## Computed degree of spin polarisation near the Fermi level and formation energy in crystals that contain oxygen

This table gives calculated values of the degree of spin polarisation near the Fermi level and formation energy for 6 crystals that contain oxygen. The calculations used PBE as implemented in the unnamed code.

```json
[
  {"crystal": "Al2CuHgO4", "structure": "P-6m2", "degree of spin polarisation (%)": 39.2, "formation energy (eV/atom)": -1.94},
  {"crystal": "Sr2RuSnO6", "structure": "P4/mmm", "degree of spin polarisation (%)": 29.6, "formation energy (eV/atom)": -1.93},
  {"crystal": "Na2CoRuO4", "structure": "C2/m", "degree of spin polarisation (%)": 73.0, "formation energy (eV/atom)": -1.15},
  {"crystal": "Cr2AuRuO4", "structure": "C2/m", "degree of spin polarisation (%)": 63.9, "formation energy (eV/atom)": -1.12},
  {"crystal": "FeO", "structure": "NiAs type", "degree of spin polarisation (%)": 79.5, "formation energy (eV/atom)": -0.82},
  {"crystal": "FeNiPd2O4", "structure": "C2/m", "degree of spin polarisation (%)": 24.2, "formation energy (eV/atom)": -0.78}
]
```

No consistent pattern links the degree of spin polarisation near the Fermi level to the formation energy in these data.